For 10 crystals of two elements, the formation energy and transverse speed of sound were calculated with rev-vdW-DF2 using VASP. The results are collected in the following table. Unlike the other columns, the mean atomic mass is derived from the formula alone and was not calculated.

| crystal | structure | formation energy (eV/atom) | mean atomic mass (u) | transverse speed of sound (km/s) |
|---|---|---|---|---|
| CdSe | zinc blende | -0.5618 | 96 | 1.6 |
| PbS | rock salt | -0.6644 | 120 | 2.1 |
| SnSe | rock salt | -0.4752 | 99 | 2.2 |
| GeSe | rock salt | -0.2468 | 76 | 2.8 |
| SnS | rock salt | -0.5632 | 75 | 2.5 |
| GeS | rock salt | -0.3521 | 52 | 3.4 |
| ZnO | zinc blende | -1.5778 | 41 | 2.6 |
| CdSe | rock salt | -0.4859 | 96 | 2.1 |
| WS2 | Pa-3 | -0.3117 | 83 | 2.7 |
| TiS2 | Pa-3 | -1.1819 | 37 | 3.3 |

In general, the transverse speed of sound is lower where the mean atomic mass is higher, with some exceptions. One departure from the trend concerns GeSe and ZnO. With a mean atomic mass of 76 u, GeSe lies above ZnO at 41 u, but its transverse speed of sound, 2.8 km/s, is higher than that of ZnO, 2.6 km/s.